## Calculated band gap, electron affinity and ionisation energy of films that contain silicon

This table lists 10 films that contain silicon together with their band gap, electron affinity and ionisation energy, each computed with PW91 as implemented in GPAW 26.7.0. All structures had been optimised with PBE before the present calculations.

| crystal | crystal structure | film | band gap (eV) | electron affinity (eV) | ionisation energy (eV) |
|---|---|---|---|---|---|
| SiGeO4(110) | C222_1 | 15.2 Å | 4.116 | 4.17 | 8.29 |
| SiO2(110) | rutile | 12.0 Å | 3.951 | 4.10 | 8.05 |
| Si3N4(0001) | P6_3/m | 7.3 Å | 1.881 | 3.94 | 5.82 |
| ZnSiP2(110) | I-42d | 17.2 Å | 0.935 | 4.65 | 5.58 |
| Si15Sb2N18(0001) | – | 7 Å, Sb at the surface | 1.472 | 3.79 | 5.26 |
| Si5Sn(11-20) | P3m1 | 4.0 Å, H-capped | 2.069 | 3.09 | 5.16 |
| SiSn(11-20) | R-3m | 4.2 Å, H-capped | 1.815 | 3.19 | 5.01 |
| SiGe(110) | zinc blende | 4.0 Å, H-capped | 2.265 | 2.73 | 4.99 |
| Si3Ge4C(11-20) | P3m1 | 9.5 Å | 0.261 | 4.44 | 4.70 |
| Cd2Si2BiAs3(11-20) | – | 8 Å, Bi at the surface | 0.233 | 4.07 | 4.30 |

SiGeO4(110) shows the largest band gap of the set (4.116 eV). At the other end lies Cd2Si2BiAs3(11-20), with 0.233 eV. A larger band gap is, for the most part, accompanied by a higher ionisation energy. SiGe(110) and ZnSiP2(110) run counter to this tendency. The band gap of SiGe(110) (2.265 eV) exceeds that of ZnSiP2(110) (0.935 eV), whereas the ionisation energy of SiGe(110) (4.99 eV) is lower than that of ZnSiP2(110) (5.58 eV).